## Calculated values of minimum direct gaps for crystals of two elements

The table below lists the minimum direct gaps of 9 crystals of two elements, which I calculated with rSCAN in GPAW. The structures used here are those obtained from an earlier relaxation with PBEsol. Unlike the other columns, the mean atomic mass was not calculated but obtained from the formula.

| crystal | structure | mean atomic mass (u) | minimum direct gap (eV) |
|---|---|---|---|
| Li2O | Pn-3m | 9.96 | 3.72 |
| BeS | wurtzite | 20.54 | 5.63 |
| CuH | wurtzite | 32.28 | 1.66 |
| GeO2 | P4_12_12 | 34.88 | 4.07 |
| GeO2 | rutile | 34.88 | 2.22 |
| ZrC | P6_3mc | 51.62 | 0.95 |
| Na2Te | antifluorite | 57.86 | 2.62 |
| RuSe2 | Pnnm | 86.34 | 1.33 |
| MnTe | NiAs type | 91.27 | 0.82 |

The minimum direct gap ranges from 0.82 eV for MnTe to 5.63 eV for BeS. Crystals with a larger minimum direct gap tend to have a lower mean atomic mass, although the trend is not without exceptions. For Na2Te and CuH, the trend is reversed: Na2Te has the larger minimum direct gap of the two (2.62 eV and 1.66 eV), but the mean atomic mass of Na2Te (57.86 u) is higher than that of CuH (32.28 u).